Here we report the formation energy, volume per atom and density for 10 crystals of space group Pmm2, all calculated with MACE-MPA-0 using MACE 0.3.16.

| crystal | formation energy (eV/atom) | volume per atom (Å³) | density (g/cm³) |
|---|---|---|---|
| CsAlTeS | -0.829 | 36.65 | 3.6 |
| Pb8Se5S3 | -0.562 | 29.13 | 7.7 |
| Ta2Se5 | -0.360 | 26.43 | 6.8 |
| Ni3Si2Ge | -0.351 | 12.08 | 7.0 |
| TiAl3 | -0.237 | 16.12 | 3.3 |
| TaNb2WC4 | -0.203 | 11.32 | 11.0 |
| Ta2SiGe | -0.192 | 16.04 | 12.0 |
| MnCoNi5Os | 0.032 | 11.71 | 10.6 |
| RhIr5 | 0.056 | 14.37 | 20.5 |
| FeCuRe2 | 0.230 | 13.36 | 15.3 |

A higher formation energy generally goes with a higher density in this table. TiAl3 breaks the pattern relative to Pb8Se5S3. Its formation energy is higher (-0.237 eV/atom against -0.562 eV/atom), while its density is lower (3.3 g/cm³ against 7.7 g/cm³). RhIr5 has the highest density in the table, at 20.5 g/cm³, and TiAl3 has the lowest, at 3.3 g/cm³.